### Calculated maximum gap near the Fermi level, distance to the site's neighbours and change in volume per atom for point defects in crystals that contain zinc

We ran HSE06 calculations in the unnamed plane-wave code for 9 point defects in crystals that contain zinc. The table gives the resulting maximum gap near the Fermi level, distance to the site's neighbours and change in volume per atom for each of them.

```
crystal      crystal structure                      defect  max. gap near the Fermi level (eV)  mean distance to neighbours (Å)  change in volume (%)
ZnAg2SiS4                   Pc  Cd-doped, cell of 32 atoms                                2.82                           2.5227                   1.7
ZnGeO3                     R3c   S-doped, cell of 40 atoms                                2.74                           2.1916                   3.7
ZnGeP2                   I-42d  Cd-doped, cell of 40 atoms                                1.95                           2.5180                   1.2
ZnS                zinc blende  Sn-doped, cell of 32 atoms                                1.89                           2.7219                   3.6
Mg2ZnSe2S               Cmc2_1  As-doped, cell of 48 atoms                                1.79                           2.5971                   0.2
ZnTe                  wurtzite  Pd-doped, cell of 36 atoms                                1.60                           2.6404                  -0.4
ZnCdSi2As4                 I-4  Hg-doped, cell of 64 atoms                                1.60                           2.6305                   0.6
MgZn6Te2Se5                R3m  Fe-doped, cell of 42 atoms                                1.09                           2.6285                   0.1
ZnSnAs2                  I-42d  Si-doped, cell of 32 atoms                                0.82                           2.3990                  -2.0
```

The change in volume per atom is largest for S-doped ZnGeO3 (3.7 %) and smallest for Si-doped ZnSnAs2 (-2.0 %). Crystals with a larger change in volume per atom mostly have a larger maximum gap near the Fermi level as well. This does not hold for S-doped ZnGeO3 and Cd-doped ZnAg2SiS4. The change in volume per atom of S-doped ZnGeO3 is larger (3.7 % against 1.7 %), but its maximum gap near the Fermi level of 2.74 eV is smaller than the 2.82 eV of Cd-doped ZnAg2SiS4.